# Table of volume per atom and lattice parameter b for crystals of space group P2/m

14 crystals of space group P2/m with their volume per atom and lattice parameter b, calculated with vdW-DF-cx in SIESTA.

```
crystal      volume per atom (Å³)  b (Å)
BiSbTe3                     33.53   4.34
HfPtTe4                     28.09   4.00
ZrTaTe4                     28.05   3.80
HfTeSe                      27.03   3.80
SnSeS                       24.22   3.80
TaPtTe2S2                   21.88   3.40
Cd8SeS7                     20.22   3.85
Cu3AuSn4                    20.02   4.26
PtWS4                       18.28   3.39
Al3In3Ni2                   17.70   3.11
ZrHf5N6                     11.61   3.20
Zr3Hf2Ti3N8                 10.96   3.14
Ti3WO8                      10.65   2.92
Ti2TaNbN4                   10.05   3.04
```

BiSbTe3 has the largest lattice parameter b (4.34 Å), and Ti3WO8 has the smallest lattice parameter b (2.92 Å). On the whole, the larger the lattice parameter b, the larger the volume per atom. For Cu3AuSn4 the lattice parameter b is larger than for ZrTaTe4 (4.26 Å, 3.80 Å), but the volume per atom is smaller (20.02 Å³, 28.05 Å³). The tendency also fails for Cd8SeS7 and HfTeSe: with a larger lattice parameter b than HfTeSe (3.85 Å against 3.80 Å), Cd8SeS7 still has a smaller volume per atom (20.22 Å³ against 27.03 Å³).